Band gap, density and volume per atom of crystals that contain barium

For 9 crystals that contain barium, the band gap, density and volume per atom given below were calculated with r2SCAN-L, using VASP 6.6.1. The mean atomic mass given in the table derives from the formula alone.

| crystal | band gap (eV) | density (g/cm³) | mean atomic mass (u) | volume per atom (Å³) |
|---|---|---|---|---|
| BaMoO3 (cubic perovskite) | 0.0 | 7.04 | 56 | 13.271 |
| BaPH (R3m) | 1.0 | 3.83 | 56 | 24.437 |
| Ba2TiTaO6 (Fm-3m) | 0.0 | 7.46 | 60 | 13.347 |
| Ba2WMoO6 (Fm-3m) | 0.0 | 7.94 | 65 | 13.597 |
| Ba2LaTaO6 (R-3) | 3.9 | 7.08 | 69 | 16.190 |
| BaAsH (R3m) | 0.9 | 4.54 | 71 | 26.016 |
| BaWO3 (cubic perovskite) | 0.0 | 9.17 | 74 | 13.368 |
| BaSbH (R3m) | 0.6 | 4.75 | 87 | 30.329 |
| Ba2SeS (R-3m) | 2.3 | 4.66 | 96 | 34.374 |

- Where the band gap is larger, the volume per atom is mostly larger too.
- Although Ba2LaTaO6 has a larger band gap than BaSbH (3.9 eV and 0.6 eV), its volume per atom of 16.190 Å³ is smaller than the 30.329 Å³ of BaSbH.
- Along BaPH 1.0 eV, BaAsH 0.9 eV, BaSbH 0.6 eV, one element descends its group, and each step lowers the band gap.